The table holds calculated band gap, density of states near the Fermi level, formation energy and volume per atom for 10 crystals that contain barium. The method was LDA, and the program was VASP.

| crystal | band gap (eV) | DOS within 0.2 eV of the Fermi level (states/eV per atom) | formation energy (eV/atom) | volume per atom (Å³) |
|---|---|---|---|---|
| Ba2TiTaO6 (Fm-3m) | 0.00 | 0.203 | −3.51 | 12.8 |
| Ba2TiTaO6 (P4/mmm) | 0.00 | 0.209 | −3.45 | 12.9 |
| Ba2TiNbO6 (P4/mmm) | 0.00 | 0.211 | −3.43 | 12.9 |
| BaMgVO4 (I4mm) | 0.00 | 0.482 | −2.73 | 13.4 |
| BaTaNb2O6 (Cm) | 0.00 | 0.322 | −2.68 | 12.7 |
| BaCaRu2O6 (I-42m) | 0.00 | 0.801 | −2.18 | 11.6 |
| Ba2TiSbS6 (P-3m1) | 0.00 | 0.163 | −1.39 | 23.2 |
| BaAs2 (P6/mmm) | 0.00 | 0.455 | −0.79 | 27.0 |
| BaSb2 (P6/mmm) | 0.00 | 0.540 | −0.68 | 34.0 |
| BaGe (NiAs type) | 0.00 | 1.005 | −0.06 | 34.5 |

There is a trend. A higher formation energy tends to go with a larger volume per atom. The trend has exceptions. One is BaCaRu2O6. Its formation energy is −2.18 eV/atom, above the −3.45 eV/atom of Ba2TiTaO6 (P4/mmm). But its volume per atom, 11.6 Å³, is smaller than the 12.9 Å³ of Ba2TiTaO6 (P4/mmm). BaGe has the largest volume per atom in the table, 34.5 Å³. The smallest volume per atom belongs to BaCaRu2O6, with 11.6 Å³. On average, the volume per atom is 12.7 Å³ for the crystals that contain oxygen, of which there are 6. It is 29.7 Å³ for the rest.